## Band gaps of crystals that contain sulfur

For 16 crystals that contain sulfur, we calculated the band gaps with HSE06, using VASP. The results are collected in the following table. All calculations start from structures relaxed beforehand with LDA. The mean atomic mass is taken from the formula of each crystal rather than from the calculations.

| crystal | structure | mean atomic mass (u) | band gap (eV) |
|---|---|---|---|
| Pb4Se3S | Imm2 | 137.2 | 1.564 |
| PbSnS2 | Pmm2 | 97.5 | 0.000 |
| Cd6Te2SeS3 | P3m1 | 92.1 | 0.882 |
| In2CS | P3m1 | 68.4 | 0.560 |
| ZrHf2TiS8 | P-42m | 62.7 | 1.530 |
| MgCdSeS | R3m | 61.9 | 2.863 |
| Sr2ZrHfS4O2 | C2/m | 60.5 | 1.733 |
| GaInS3 | R3c | 56.1 | 1.601 |
| Zn5CdS5O | P3m1 | 51.3 | 1.850 |
| ZrTiCd2S2O4 | I4mm | 49.2 | 1.906 |
| FeRuS4 | P2/m | 47.5 | 1.815 |
| AlGa2InS6 | R3 | 47.4 | 2.157 |
| Sc2CdS4 | I-4 | 47.2 | 3.348 |
| Sc2CdS4 | P1 | 47.2 | 3.200 |
| Sc2CdS4 | Ama2 | 47.2 | 2.853 |
| FeS2 | Pnnm | 40.0 | 2.031 |

The band gap and the mean atomic mass tend to move in opposite directions: where the band gap is larger, the mean atomic mass is usually lower. An exception: MgCdSeS has a band gap of 2.863 eV and FeRuS4 one of 1.815 eV, so the band gap of MgCdSeS is larger. Even so, the mean atomic mass of MgCdSeS (61.9 u) is higher than that of FeRuS4 (47.5 u). The band gap is largest for Sc2CdS4 (I-4) (3.348 eV) and smallest for PbSnS2 (0.000 eV). Splitting the table helps here: the 3 crystals that contain scandium have an average band gap of 3.134 eV, the other crystals one of 1.576 eV.